Mean nearest-neighbour distance, minimum optical phonon frequency and band gap across crystals of three elements

What this table holds is the mean nearest-neighbour distance, minimum optical phonon frequency and band gap of 13 crystals of three elements. None of it is measured: every value comes from r2SCAN+D3(BJ) calculations run in the unnamed plane-wave code.

| crystal | structure | mean nearest-neighbour distance (Å) | min. optical phonon at Γ (cm⁻¹) | band gap (eV) |
|---|---|---|---|---|
| Au5HI4 | I4/mmm | 2.293 | -652.4 | 0.295 |
| Zn2Al2Se5 | P-3m1 | 2.434 | -61.6 | 0.820 |
| CdH6C2 | P2_1/c | 1.207 | 24.2 | 4.119 |
| Lu2Zr2O7 | Fd-3m | 2.119 | 26.8 | 2.798 |
| BiTeS2 | C2 | 2.576 | 31.7 | 0.787 |
| Sb4TeSe5 | Cm | 2.830 | 37.7 | 0.293 |
| MgAl2Se4 | R-3m | 2.388 | 41.8 | 1.802 |
| ScInN2 | Pmn2_1 | 2.106 | 99.8 | 1.906 |
| MgAs2O6 | C2/m | 1.718 | 100.4 | 3.293 |
| ZrNb3S8 | P-3m1 | 2.485 | 104.0 | 0.000 |
| HfZnF6 | R-3 | 2.004 | 112.0 | 6.905 |
| Sc3In2N5 | I4/mmm | 2.236 | 113.5 | 0.675 |
| CuScO2 | R-3m | 1.890 | 137.6 | 2.458 |

Of all the crystals here, the band gap is largest for HfZnF6 (6.905 eV) and smallest for ZrNb3S8 (0.000 eV). On the whole, the larger the band gap, the smaller the mean nearest-neighbour distance, as a rule rather than without fail.

Compare Zn2Al2Se5 with Au5HI4. The band gap is larger for Zn2Al2Se5 (0.820 eV against 0.295 eV), but the mean nearest-neighbour distance of Zn2Al2Se5 is larger (2.434 Å against 2.293 Å). Comparing MgAl2Se4 with Sc3In2N5 gives another case that breaks the pattern, since MgAl2Se4 has the larger band gap, 1.802 eV compared with 0.675 eV, and yet its mean nearest-neighbour distance of 2.388 Å is larger than the 2.236 Å of Sc3In2N5. Keep in mind that the table lists imaginary frequencies as negative ones. Whenever one appears, the structure is unstable in the form we gave it.